**Shear modulus and longitudinal speed of sound for a set of crystals of space group Pm-3m**

The table below lists the shear modulus and longitudinal speed of sound of 13 crystals of space group Pm-3m, as calculated with r2SCAN in VASP 6.6.1.

| crystal | shear modulus (GPa) | longitudinal speed of sound (km/s) |
|---|---|---|
| SrB6 | 120 | 9.530 |
| CaB6 | 92 | 10.620 |
| AlIn3N4 | 120 | 6.924 |
| Ca3PbF8 | 37 | 5.457 |
| Sr3MgO4 | 66 | 6.415 |
| Sc3AlSi | 45 | 6.949 |
| BaB6 | 139 | 8.804 |
| YIn3N4 | 108 | 6.454 |
| Ca3SiN | 42 | 6.947 |
| Pb4TeS3 | 30 | 3.522 |
| SrMg3O4 | 94 | 8.132 |
| K8Se3S | 9 | 3.717 |
| Mg8SiGe3 | 50 | 6.588 |

Of the crystals in the table, CaB6 has the highest longitudinal speed of sound, at 10.620 km/s, and Pb4TeS3 the lowest, at 3.522 km/s. A higher longitudinal speed of sound is generally accompanied by a higher shear modulus in this table. The tendency does not hold in every case. Compare Sc3AlSi and YIn3N4: the former has the higher longitudinal speed of sound (6.949 km/s against 6.454 km/s), but its shear modulus is lower (45 GPa against 108 GPa). A further exception should be recorded. Of CaB6 and AlIn3N4, it is CaB6 that has the higher longitudinal speed of sound (10.620 km/s, compared with 6.924 km/s for AlIn3N4). Nevertheless, its shear modulus is lower, with 92 GPa for CaB6 and 120 GPa for AlIn3N4. Consider the series CaB6 10.620 km/s, SrB6 9.530 km/s, BaB6 8.804 km/s. Only one element is exchanged, moving down a group, and the longitudinal speed of sound decreases with every step. For AlIn3N4 and Sc3AlSi, the longitudinal speeds of sound are nearly equal (6.924 km/s, 6.949 km/s), whereas the shear moduli, 120 GPa and 45 GPa, differ markedly. The 3 crystals that contain boron have a mean longitudinal speed of sound of 9.651 km/s, the others one of 6.111 km/s.